All entries are calculated values: the elastic constant C13, elastic constant C12 and basal-plane Drude plasma energy of 12 crystals of two elements, computed with PBEsol using Quantum ESPRESSO.

```
crystal  structure  C13 (GPa)  C12 (GPa)  basal-plane Drude plasma energy (eV)
LiIr       WC type         26     204.79                                   8.8
TaRe2    CdI2 type        222     240.39                                   8.4
NbMo3       P4/mmm        154     219.80                                   7.8
NiMo        P4/mmm        219     109.87                                   7.4
PdSb     NiAs type         91     114.14                                   6.9
ZnPd        P4/mmm        157     112.09                                   6.2
TaSi2       I4/mmm        108     150.33                                   6.0
Ni2Si       I4/mmm        173     160.12                                   5.7
TiNb2    CdI2 type        123     146.74                                   4.7
MoSb       WC type        145      94.49                                   4.3
Sr2N          R-3m          5      23.46                                   3.0
NbAl3       I4/mmm         50     101.03                                   1.6
```

Among these crystals, LiIr has the highest basal-plane Drude plasma energy (8.8 eV) and NbAl3 the lowest basal-plane Drude plasma energy (1.6 eV). A higher elastic constant C12 is, for most entries, accompanied by a higher basal-plane Drude plasma energy. One exception concerns Ni2Si and NiMo. The elastic constant C12 is higher for Ni2Si (160.12 GPa) than for NiMo (109.87 GPa), whereas the basal-plane Drude plasma energy is lower for Ni2Si (5.7 eV) than for NiMo (7.4 eV).